# Computed band gap and density of crystals of space group P2_1/m

We calculated the band gap and density of 7 crystals of space group P2_1/m with PBE+D3. The calculations were run in CP2K 2026.2, and the results are collected in the table below.

\begin{tabular}{lrr}
\hline
crystal & band gap (eV) & density (g/cm³) \\
\hline
InBiSe3 & 0.403 & 6.77 \\
Ag2CO3 & 0.456 & 5.88 \\
SnSeS & 0.636 & 5.08 \\
ZnSn2O3 & 0.805 & 5.48 \\
BiSbSe2Br2 & 1.247 & 5.87 \\
BiSbSe2Cl2 & 1.378 & 5.45 \\
Li2H4BrClO2 & 5.014 & 2.35 \\
\hline
\end{tabular}

The band gap and the density tend to run in opposite directions here. Where the band gap is larger, the density is mostly lower. BiSbSe2Br2 and SnSeS show an exception. The band gap is larger for BiSbSe2Br2 (1.247 eV, against 0.636 eV for SnSeS), yet the density of BiSbSe2Br2 is higher: 5.87 g/cm³ against 5.08 g/cm³. The highest density in the table belongs to InBiSe3 (6.77 g/cm³). The lowest density belongs to Li2H4BrClO2 (2.35 g/cm³).